Distance to the site's neighbours, gap between filled and empty levels and change in volume per atom in point defects in crystals that contain niobium

Below are 9 point defects in crystals that contain niobium. For each, the table gives distance to the site's neighbours, gap between filled and empty levels and change in volume per atom, calculated with r2SCAN+D3(BJ)-ATM in the unnamed plane-wave code.

\begin{tabular}{lrrrrr}
\hline
crystal & crystal structure & defect & mean distance to neighbours (Å) & gap between filled and empty levels (eV) & change in volume (\%) \\
\hline
Mg3Nb6O11 & P-3m1 & As-doped, cell of 40 atoms & 2.49 & 0.0 & 3.4 \\
KNbO3 & P4mm & Cl-doped, cell of 40 atoms & 2.46 & 0.0 & 5.5 \\
NbPS4 & I-4 & W-doped, cell of 48 atoms & 2.25 & 0.0 & -0.8 \\
Nb2O5 & C2/c & Zr-doped, cell of 28 atoms & 2.10 & 0.5 & 2.2 \\
LiNbO3 & R3c & Hf-doped, cell of 40 atoms & 2.09 & 0.0 & 3.2 \\
LiNbO2 & P6\_3/mmc & N-doped, cell of 32 atoms & 2.09 & 0.0 & 0.7 \\
K2TaNbO6 & P4/mmm & W-doped, cell of 40 atoms & 1.94 & 0.0 & -0.6 \\
LiNb3O8 & Cmcm & Zn-doped, cell of 48 atoms & 1.86 & 0.0 & 0.2 \\
NbInO4 & P2/c & Si-doped, cell of 24 atoms & 1.85 & 0.1 & -5.8 \\
\hline
\end{tabular}

As-doped Mg3Nb6O11 has the largest distance to the site's neighbours in the table, at 2.49 Å. Si-doped NbInO4 has the smallest distance to the site's neighbours, at 1.85 Å. There is a tendency here. Crystals with a larger distance to the site's neighbours mostly show a larger change in volume per atom too. Not every crystal fits. W-doped NbPS4 has a larger distance to the site's neighbours than Hf-doped LiNbO3 (2.25 Å against 2.09 Å), but a smaller change in volume per atom (-0.8 % against 3.2 %). By distance to the site's neighbours, Zn-doped LiNb3O8 and Si-doped NbInO4 are almost equal (1.86 Å and 1.85 Å). By change in volume per atom, they are not: 0.2 % against -5.8 %.